Crystals that contain lithium: calculated density and elastic constant C33

For 11 crystals that contain lithium, the density and elastic constant C33 given below were obtained from PET-OMAD-S calculations performed in UPET 0.3.1.

\begin{tabular}{lrrr}
\hline
crystal & structure & density (g/cm³) & C33 (GPa) \\
\hline
CaLiSn & P6\_3/mmc & 3.6 & 101 \\
CaLi10Cd & P6/mmm & 1.4 & 25 \\
Li3Al2 & R-3m & 1.6 & 84 \\
Li3As & P6\_3/mmc & 2.5 & 95 \\
Li2NbBiO6 & R-3 & 6.1 & 203 \\
Li4Au2SnPb & R3m & 9.0 & 108 \\
Li4WO4 & I4/m & 5.1 & 260 \\
LiNbO3 & R-3 & 4.5 & 113 \\
Li3Zr2Ir3B & R3m & 10.6 & 218 \\
Li2TaNbO6 & R-3 & 6.0 & 262 \\
Li2SnPbTe4 & I-4 & 5.0 & 30 \\
\hline
\end{tabular}

The lowest density in the table is that of CaLi10Cd (1.4 g/cm³), and the highest density is that of Li3Zr2Ir3B (10.6 g/cm³). Crystals with a higher elastic constant C33 tend to have a higher density. Li4WO4 and Li4Au2SnPb depart from this tendency. Li4WO4 has the higher elastic constant C33 (260 GPa against 108 GPa), yet its density (5.1 g/cm³) is lower than that of Li4Au2SnPb (9.0 g/cm³).

It should be kept in mind that such calculations do not show whether every crystal listed can be made. Some have so far been described only on paper.